**Computed Poisson's ratio, bulk modulus and Young's modulus of crystals that contain caesium**

The table lists 7 crystals that contain caesium with their Poisson's ratio, bulk modulus and Young's modulus. We calculated these values with PET-OMat-S+D3(BJ), using UPET.

```
crystal	structure	Poisson's ratio	bulk modulus (GPa)	Young's modulus (GPa)
CsF	CsCl type	0.35	27.62	25
Cs2V2I3Br3	P-3m1	0.32	15.54	17
CsRbPb2Cl6	Pmn2_1	0.30	17.63	21
Cs2SnBr6	Fm-3m	0.29	11.44	14
Cs5Sr2Sb3	I4/mmm	0.27	15.91	22
Cs2Ca2BrCl5	I4/mmm	0.27	25.40	35
Cs2NaAlCl6	Fm-3m	0.25	24.27	36
```

Among these crystals, the Young's modulus is highest for Cs2NaAlCl6 (36 GPa). It is lowest for Cs2SnBr6 (14 GPa). A higher bulk modulus usually goes with a higher Young's modulus in this set.

CsF and Cs2NaAlCl6 form an exception. CsF leads in bulk modulus, with 27.62 GPa against 24.27 GPa. Its Young's modulus is lower nonetheless, with 25 GPa against 36 GPa. For the 3 crystals that contain chlorine, the Young's modulus averages 31 GPa. For the others, it averages 20 GPa.